# The minimum direct gaps of crystals of three elements

I ran GLLB-SC calculations in GPAW 26.7.0 for 13 crystals of three elements, and the table gives the minimum direct gaps that came out of them. The crystal structures used here had already been relaxed with PBEsol. Unlike the other columns, the mean atomic mass follows from the formula alone.

```
crystal      structure  minimum direct gap (eV)  mean atomic mass (u)
NbCoPb    half-Heusler                    1.633                   120
Si3PbC4           Amm2                    1.943                    42
Al2HgTe4           I-4                    2.054                   109
Al3InAs4            Pm                    2.217                    62
ZnPbS2              Cm                    2.611                    84
CsK2Sb         Heusler                    3.172                    83
Cd3Br4F2        I4/mmm                    3.501                    77
ZrSi5N8           R-3m                    3.508                    25
ZnBeSe2           P3m1                    3.624                    58
LiNbO3            R-3c                    5.034                    30
NaNbO3             R-3                    6.777                    33
Hf2GeO6           C222                    8.520                    58
SrCO3             R-3c                    8.665                    30
```

On the whole, the mean atomic mass is lower where the minimum direct gap is larger, though not in every case. Compare CsK2Sb with Si3PbC4. Although CsK2Sb has the larger minimum direct gap, 3.172 eV against 1.943 eV, its mean atomic mass of 83 u is higher than that of Si3PbC4, 42 u. Cd3Br4F2 and ZrSi5N8 have nearly the same minimum direct gap, 3.501 eV and 3.508 eV, but clearly different mean atomic masses: 77 u and 25 u.